Using VASP 6.6.1 with optB86b-vdW, the ionisation energy and minimum direct gap were calculated for each of 8 films with (100) faces, and the table records the results. All crystal structures had been relaxed beforehand with r2SCAN.

| crystal | crystal structure | film | ionisation energy (eV) | minimum direct gap (eV) |
|---|---|---|---|---|
| Li2MgZrO4(100) | I-4m2 | 10.5 Å | 5.37 | 3.1 |
| PbHBrO(100) | Pnma | 10.9 Å | 6.69 | 2.9 |
| Si3Ge(100) | Pmn2_1 | 7.8 Å, H-capped | 4.96 | 2.1 |
| Al2BAsP2(100) | I-4m2 | 3.6 Å | 5.23 | 1.7 |
| AlInP2(100) | P-4m2 | 10.0 Å | 5.43 | 1.4 |
| SnPb2Se3(100) | I4/mmm | 8.6 Å | 4.74 | 0.9 |
| B3Sb2As(100) | Imm2 | 7.2 Å | 5.09 | 0.5 |
| IrSnSe(100) | P2_1/c | 11.8 Å | 4.41 | 0.4 |

In this set, the ionisation energy ranged from 4.41 eV for IrSnSe(100) to 6.69 eV for PbHBrO(100). On the whole, the ionisation energy was higher where the minimum direct gap was larger. One exception was Si3Ge(100). Its minimum direct gap of 2.1 eV was larger than the 1.4 eV of AlInP2(100), but its ionisation energy of 4.96 eV was lower than the 5.43 eV of AlInP2(100).